## Data on films with (010) faces: ionisation energy, minimum direct gap and electron affinity

Below are the ionisation energy, minimum direct gap and electron affinity of 9 films with (010) faces. All values come from r2SCAN calculations run in VASP. Geometries were taken from a prior relaxation with PBE.

| crystal | crystal structure | film | ionisation energy (eV) | minimum direct gap (eV) | electron affinity (eV) |
|---|---|---|---|---|---|
| Al3AsP2(010) | Imm2 | 17.8 Å | 5.74 | 1.9 | 4.42 |
| Al2GaP3(010) | Imm2 | 11.7 Å | 5.82 | 2.1 | 4.21 |
| GaIn3Sb4(010) | Cm | 9.3 Å | 4.79 | 1.0 | 3.90 |
| SnSiO4(010) | Cmmm | 13.0 Å | 7.61 | 1.9 | 5.76 |
| GeSe2(010) | Fdd2 | 10.1 Å | 6.11 | 1.4 | 4.76 |
| Pb5TeS4(010) | C2/m | 6.5 Å | 4.59 | 0.5 | 4.22 |
| AlH3(010) | Pnnm | 11.1 Å | 6.55 | 3.4 | 3.16 |
| SiGeO4(010) | P2_1/c | 8.7 Å | 8.88 | 3.4 | 5.45 |
| Na2S(010) | Pnma | 10.8 Å | 4.29 | 2.4 | 1.91 |

Crystals with a larger electron affinity mostly have a higher ionisation energy as well. Al3AsP2(010) and AlH3(010) go against this tendency. The electron affinity of Al3AsP2(010) is larger (4.42 eV against 3.16 eV), yet its ionisation energy is lower: 5.74 eV against 6.55 eV.